Crystals that contain scandium: mean nearest-neighbour distance and density

This table holds calculated mean nearest-neighbour distance and density for 17 crystals that contain scandium. The method was MACE-MPA-0, and the program MACE.

```
crystal       structure  mean nearest-neighbour distance (Å)  density (g/cm³)
Mg2Sc          P6_3/mmc                                3.196            2.197
Sc3AlB2N6            Cm                                1.702            3.092
Sc3GaN4           P-6m2                                2.122            4.176
ScAgS2              R3m                                2.531            4.213
Sc5Ga3         P6_3/mcm                                2.831            4.225
Sc2AlGa3PN5          P3                                2.007            4.362
Sc3CoC4            Immm                                1.872            4.530
YScO3              Pnma                                2.131            4.820
Sc2GaN3          I4/mmm                                2.141            5.042
YScNb2O8             P1                                2.033            5.166
ScGa4BN6           P3m1                                1.868            5.189
Sc2AlInN4          Cmmm                                2.184            5.346
Sc2AlInN4            Cm                                2.164            5.379
NaScMn4As4         C2/m                                2.496            5.912
YScTa2O8            I-4                                1.961            7.162
YScTa2Ga4As4       C222                                2.690            8.687
ScTaPd2Sn2          R3m                                2.696            8.999
```

The density does not follow the mean nearest-neighbour distance in any evident way here. Of the crystals listed, 3 contain tantalum. Their mean density is 8.283 g/cm³, while that of the others is 4.546 g/cm³. Among these crystals the density is highest for ScTaPd2Sn2 (8.999 g/cm³) and lowest for Mg2Sc (2.197 g/cm³).